# Table of maximum shift of a host atom and outward shift of the neighbours for point defects in crystals that contain cadmium

The table lists 9 point defects in crystals that contain cadmium. For each one it gives the maximum shift of a host atom and outward shift of the neighbours. All values were calculated with Stillinger-Weber in LAMMPS 22 Jul 2025.

| crystal | crystal structure | defect | max. shift of a host atom (Å) | mean outward shift of neighbours (Å) |
|---|---|---|---|---|
| Cd5HgTeSe5 | P3m1 | Te-on-Se antisite (site 5 of 5), cell of 36 atoms | 0.13 | 0.121 |
| Cd4TeSe2S | Pm | Te-on-Se antisite (site 1 of 2), cell of 32 atoms | 0.12 | 0.117 |
| CdZnS2 | R3m | Zn-on-S antisite (next to 3 Cd and 1 Zn), cell of 28 atoms | 0.12 | 0.086 |
| Cd5HgSeS5 | P3m1 | Cd vacancy (site 1 of 5), cell of 35 atoms | 0.02 | 0.018 |
| Zn3Cd3Se5S | P3m1 | S-on-Se antisite (site 2 of 5), cell of 36 atoms | 0.08 | -0.064 |
| ZnCd5Te5S | P3m1 | S-on-Te antisite (site 2 of 5), cell of 36 atoms | 0.22 | -0.216 |
| Zn4CdS5 | R3m | S vacancy (site 1 of 5), cell of 29 atoms | 0.31 | -0.287 |
| Zn4CdSeS4 | Imm2 | Zn vacancy (site 4 of 4), cell of 29 atoms | 0.34 | -0.327 |
| Zn2CdHg2Te5 | Imm2 | Zn vacancy (site 1 of 2), cell of 29 atoms | 0.51 | -0.420 |

Crystals with a larger maximum shift of a host atom tend to have a smaller outward shift of the neighbours. Compare the Te-on-Se antisite in Cd5HgTeSe5 (maximum shift of a host atom 0.13 Å, outward shift of the neighbours 0.121 Å) with the Cd vacancy in Cd5HgSeS5 (maximum shift of a host atom 0.02 Å, outward shift of the neighbours 0.018 Å). The Te-on-Se antisite in Cd5HgTeSe5 has the larger maximum shift of a host atom, yet the larger outward shift of the neighbours. 6 crystals in the table contain zinc. Their mean outward shift of the neighbours is -0.205 Å. For the others, the mean is 0.085 Å. The Zn vacancy in Zn2CdHg2Te5 has the smallest outward shift of the neighbours of all entries. The Te-on-Se antisite in Cd5HgTeSe5 has the largest outward shift of the neighbours.